Lattice parameter c, lattice parameter b, density and volume per atom of crystals of space group Amm2 that contain nitrogen: calculated values

The table lists 9 crystals of space group Amm2 that contain nitrogen together with their lattice parameter c, lattice parameter b, density and volume per atom. All values were calculated with r2SCAN+SOC in the unnamed plane-wave code.

```
crystal    c (Å)  b (Å)  density (g/cm³)  volume per atom (Å³)
ZrVW2N2    7.215   7.08           11.686                  12.7
ZrTiW2N2   7.400   7.02           11.251                  13.2
ZrW2MoN2   7.595   7.01           12.224                  13.2
ZrNbW2N2   7.666   6.99           11.860                  13.5
Ta5V3N8   10.011   5.79           12.286                   9.9
Ta5Mo3N8  10.146   5.88           13.037                  10.4
Ta5Nb3N8  10.240   5.91           12.670                  10.6
Hf3Ta5N8  10.449   6.03           14.751                  10.9
Zr3Ta5N8  10.512   6.06           12.101                  11.1
```

A tendency appears when we sort by the lattice parameter c. As the lattice parameter c becomes larger, the density mostly becomes higher. Zr3Ta5N8 and Ta5Mo3N8 run against this tendency. Although Zr3Ta5N8 has the larger lattice parameter c (10.512 Å, compared with 10.146 Å for Ta5Mo3N8), its density of 12.101 g/cm³ is lower than the 13.037 g/cm³ of Ta5Mo3N8.